The table below lists the calculated density of states near the Fermi level, formation energy and minimum optical phonon frequency of 13 crystals of four elements. All values were obtained with HSE06 in the unnamed code.

| crystal | DOS within 0.2 eV of the Fermi level (states/eV per atom) | formation energy (eV/atom) | min. optical phonon at Γ (cm⁻¹) |
|---|---|---|---|
| KSrHf2O6 (P4/mmm) | 0.451 | -2.9078 | 41.8 |
| KSrTi2O6 (P4/mmm) | 0.363 | -2.7242 | -90.1 |
| BaNaTi2O6 (P4/mmm) | 0.370 | -2.6785 | -143.5 |
| HfTi3CN3 (Pm-3m) | 0.300 | -1.6257 | 206.9 |
| HfNbMo2N4 (P4/mmm) | 0.465 | -0.7046 | -262.4 |
| Zr3Al3Cu2Rh (P-62m) | 0.508 | -0.6643 | 123.9 |
| BaIn2AuGe (I4mm) | 0.259 | -0.5536 | 58.0 |
| MnCoIrGe (F-43m) | 0.238 | -0.4727 | 177.0 |
| AlNiCuIr (Pmmm) | 0.301 | -0.4469 | 88.3 |
| BaAuSi2Ge (I4mm) | 0.181 | -0.3711 | 91.8 |
| MnCoAuGe (F-43m) | 0.185 | -0.1659 | 124.9 |
| HfMoSi2C4 (P3m1) | 0.196 | 0.1056 | 64.8 |
| AlB3As3N (P3m1) | 0.100 | 0.2890 | -267.3 |

As a rule, though not without exceptions, a higher density of states near the Fermi level goes along with a lower formation energy in this set. The trend does not hold for Zr3Al3Cu2Rh and KSrTi2O6. Although the density of states near the Fermi level of Zr3Al3Cu2Rh, 0.508 states/eV per atom, is higher than that of KSrTi2O6, 0.363 states/eV per atom, its formation energy is higher, at -0.6643 eV/atom against -2.7242 eV/atom. The density of states near the Fermi level ranges from 0.100 states/eV per atom for AlB3As3N up to 0.508 states/eV per atom for Zr3Al3Cu2Rh. In the phonon table, negative frequencies stand for imaginary modes, which indicate that the structure is not stable in this form.